**Computed mean nearest-neighbour distance and formation energy across crystals of three elements**

Here we compare mean nearest-neighbour distance and formation energy for 10 crystals of three elements. The values come from calculations with SevenNet-l3i5, run in SevenNet 0.13.0.

```
crystal   structure  mean nearest-neighbour distance (Å)  formation energy (eV/atom)
MgGeO3         C2/c                                1.819                       −2.14
YAlO3          Imma                                1.978                       −3.29
YTiO3      P6_3/mmc                                2.056                       −3.19
Ga2CdO4      spinel                                2.059                       −1.64
Mg4Zn3O7       C2/m                                2.125                       −2.10
Hf2CN        P4/mmm                                2.285                       −1.46
Mg3SeO2       P-3m1                                2.313                       −1.88
HfTiS4     P2_12_12                                2.419                       −1.30
TaWMo          Fmm2                                2.732                       −0.12
MgCdTe2          Cm                                2.828                       −0.67
```

As a rule, a higher formation energy goes with a larger mean nearest-neighbour distance. Some crystals may not follow it. Not every crystal fits. MgGeO3 has a higher formation energy than YAlO3 (−2.14 eV/atom against −3.29 eV/atom), but a smaller mean nearest-neighbour distance (1.819 Å against 1.978 Å). Mean nearest-neighbour distance spans from 1.819 Å for MgGeO3 to 2.828 Å for MgCdTe2. So MgCdTe2 has the largest mean nearest-neighbour distance and MgGeO3 the smallest mean nearest-neighbour distance.